Point defects in crystals that contain arsenic: maximum gap near the Fermi level, change in volume per atom and distance to the site's neighbours from calculation

Listed here are 11 point defects in crystals that contain arsenic together with their maximum gap near the Fermi level, change in volume per atom and distance to the site's neighbours, which were obtained from PBEsol calculations in VASP 6.6.1.

| crystal | crystal structure | defect | max. gap near the Fermi level (eV) | change in volume (%) | mean distance to neighbours (Å) |
|---|---|---|---|---|---|
| Al7GaSb4As4 | Cm | 7.14% Cd | 0.210 | 0.655 | 2.68 |
| Ga5As4P | R3m | 6.25% Bi | 0.231 | 1.765 | 2.62 |
| KCrAs2S7 | C2 | Te-doped, cell of 33 atoms | 0.380 | 3.081 | 2.64 |
| Ga3As2P | P3m1 | S-doped, cell of 24 atoms | 0.406 | 1.126 | 2.47 |
| Mg2AsI | P3m1 | Au-doped, −0.75% biaxial strain in the (0001) plane, cell of 36 atoms | 0.429 | -0.077 | 2.52 |
| Al2SbAs | C222 | Sn-doped, cell of 24 atoms | 0.531 | 1.929 | 2.76 |
| AlGa2As2P | Cm | 25% Cd, −1% biaxial strain in the (001) plane | 0.846 | 1.356 | 2.57 |
| Al2AsP | R3m | S-doped, cell of 28 atoms | 1.232 | -0.593 | 2.45 |
| Al2GaAsP2 | Imm2 | Sn-doped, cell of 30 atoms | 1.280 | 1.237 | 2.56 |
| Al5Ga2As7 | C2 | Si-doped, cell of 28 atoms | 1.299 | 0.057 | 2.41 |
| Al5InAs6 | Cm | 6.67% Zn | 1.315 | -0.269 | 2.45 |

- Of all entries, Al7GaSb4As4 with 7.14% Cd has the smallest maximum gap near the Fermi level at 0.210 eV, whereas Al5InAs6 with 6.67% Zn reaches 1.315 eV, the largest maximum gap near the Fermi level listed.
- There is a general tendency for the maximum gap near the Fermi level to be smaller where the distance to the site's neighbours is larger.
- Compared with Ga5As4P with 6.25% Bi, Sn-doped Al2SbAs has a larger distance to the site's neighbours (2.76 Å vs. 2.62 Å) and still a larger maximum gap near the Fermi level (0.531 eV vs. 0.231 eV), contrary to the trend.